Distance to the site's neighbours and change in volume per atom of point defects in crystals that contain cadmium

Calculated values of the distance to the site's neighbours and change in volume per atom for 11 point defects in crystals that contain cadmium are summarized below. The calculations used PBE as implemented in the unnamed code.

| crystal | crystal structure | defect | mean distance to neighbours (Å) | change in volume (%) |
|---|---|---|---|---|
| ZnCdTe2 | R3m | Sb-doped, cell of 28 atoms | 3.00 | 1.954 |
| GaInCdSe4 | I-4 | Sn-doped, cell of 35 atoms | 2.72 | 2.331 |
| Zn3CdS4 | P3m1 | Sb-doped, cell of 32 atoms | 2.69 | 1.254 |
| MnCd2S3 | P3m1 | 25% In | 2.67 | 2.341 |
| MgBe8CdCu2 | P-4m2 | Pd-doped, cell of 48 atoms | 2.64 | 0.414 |
| CdHgTeS | R3m | As-doped, cell of 28 atoms | 2.61 | 0.315 |
| Zn2CdSe3 | P3m1 | Ga-doped, cell of 36 atoms | 2.58 | −0.199 |
| BeCdTeSe | P3m1 | Sb-doped, cell of 36 atoms | 2.56 | −0.283 |
| Cd8TeSe3S4 | Pm | P-doped, cell of 32 atoms | 2.52 | −1.047 |
| MgZn2Cd2S5 | R3m | P-doped, cell of 40 atoms | 2.47 | 0.459 |
| Zn6CdO7 | C2/m | 14.3% N | 2.22 | 0.145 |

The change in volume per atom and the distance to the site's neighbours broadly rise together: a larger change in volume per atom usually goes with a larger distance to the site's neighbours. P-doped MgZn2Cd2S5 runs against this trend. Its change in volume per atom is larger than that of Ga-doped Zn2CdSe3 (0.459 % against −0.199 %), yet its distance to the site's neighbours is smaller (2.47 Å against 2.58 Å).

The same kind of deviation appears for MnCd2S3 with 25% In relative to Sb-doped ZnCdTe2, since MnCd2S3 with 25% In combines a larger change in volume per atom (2.341 %, compared with 1.954 %) with a smaller distance to the site's neighbours (2.67 Å, compared with 3.00 Å). The largest change in volume per atom in the table belongs to MnCd2S3 with 25% In (2.341 %), and the smallest to P-doped Cd8TeSe3S4 (−1.047 %).